Values of band gap and ionisation energy are given for 13 single layers. All were obtained from r2SCAN calculations performed with VASP 6.6.1. The crystal structures were relaxed beforehand with LDA, a different method from the one used for these values.

\begin{tabular}{lrr}
\hline
crystal & band gap (eV) & ionisation energy (eV) \\
\hline
TaVGeS6 & 0.267 & 5.647 \\
TaVPbS6 & 0.607 & 6.227 \\
Sb4Te3S3 & 0.762 & 5.083 \\
Sb2TeS2 & 0.892 & 5.208 \\
Sb2Se3 & 1.033 & 5.247 \\
MnSnP2Se6 & 1.148 & 5.106 \\
MnSnP2Se5S & 1.184 & 5.100 \\
Ge2SeS & 1.206 & 4.300 \\
Ge4SeS3 & 1.319 & 4.387 \\
Sb2S3 & 1.406 & 5.431 \\
GeS & 1.470 & 4.509 \\
MnSnP2S6 & 1.479 & 5.494 \\
ZrHfBr2N2 & 2.144 & 6.480 \\
\hline
\end{tabular}

The highest and lowest values of the ionisation energy are those of ZrHfBr2N2 (6.480 eV) and Ge2SeS (4.300 eV). For these crystals, the ionisation energy and the band gap appear unrelated.